# Results for crystals of three elements: minimum optical phonon frequency and shear modulus

This page collects calculated minimum optical phonon frequency and shear modulus for 15 crystals of three elements. The calculations used SevenNet-0+D3(BJ) as implemented in SevenNet 0.13.0.

| crystal | structure | min. optical phonon at Γ (cm⁻¹) | shear modulus (GPa) |
|---|---|---|---|
| NbTlO4 | P2/c | 75.4 | 36 |
| Na2Nb4O11 | C2/m | 72.7 | 23 |
| In8As3P5 | Pm | 51.2 | 24 |
| Al2SeS | R3m | 49.0 | 13 |
| In5As4P | R3m | 30.3 | 21 |
| W4Te3S5 | Pm | 12.6 | 15 |
| ScGaO3 | C2/m | 87.8 | 59 |
| LuTaO4 | P2_1 | 97.7 | 86 |
| Sb2Te2S | R3m | 38.6 | 6 |
| AlGa4As5 | R3m | 40.5 | 28 |
| YAlO3 | Imma | 110.4 | 90 |
| WMoTe4 | Cm | 45.5 | 17 |
| Sn3Se4S2 | P-1 | 46.9 | 14 |
| LiInBr4 | Cmmm | -73.7 | 10 |
| TaNbN2 | Imm2 | 137.4 | 156 |

The highest shear modulus in the table belongs to TaNbN2 (156 GPa), the lowest to Sb2Te2S (6 GPa). Sorting by minimum optical phonon frequency roughly sorts by shear modulus too: a higher minimum optical phonon frequency mostly goes with a higher shear modulus. The tendency does not hold for Al2SeS and In5As4P. With a minimum optical phonon frequency of 49.0 cm⁻¹ against 30.3 cm⁻¹, Al2SeS still has a shear modulus of 13 GPa, which is lower than the 21 GPa of In5As4P. Na2Nb4O11 and AlGa4As5 also go against the trend: Na2Nb4O11 has the higher minimum optical phonon frequency (72.7 cm⁻¹ against 40.5 cm⁻¹), yet its shear modulus is lower than that of AlGa4As5 (23 GPa against 28 GPa). Negative entries in the phonon table stand for imaginary frequencies. They show that the structure is not stable in this form.